**Computed density and mean nearest-neighbour distance of selected crystals of space group P4/mmm**

This table collects calculated density and mean nearest-neighbour distance for 9 crystals of space group P4/mmm. The calculations were carried out in VASP 6.6.1 with mBEEF. The mean atomic mass was not calculated but simply worked out from each formula.

```
crystal   density (g/cm³)  mean nearest-neighbour distance (Å)  mean atomic mass (u)
Al4Ni3Rh              6.7                               2.4783                    48
ZrGa5Co               7.5                               2.5470                    71
Zr2CN                 7.0                               2.3148                    52
Al3NiAg2              6.8                               2.6168                    59
TiNbN2                7.0                               2.1494                    42
Al3NiRh2              7.6                               2.5257                    58
Al3NiRu2              7.5                               2.5298                    57
NbAu3                16.8                               2.8588                   171
AlRu3Mo2             10.4                               2.6134                    87
```

In most cases a larger mean nearest-neighbour distance goes with a higher mean atomic mass. Al4Ni3Rh and Zr2CN are a case where the tendency fails, since Al4Ni3Rh has the larger mean nearest-neighbour distance (2.4783 Å compared with 2.3148 Å) but a mean atomic mass that is lower (48 u compared with 52 u).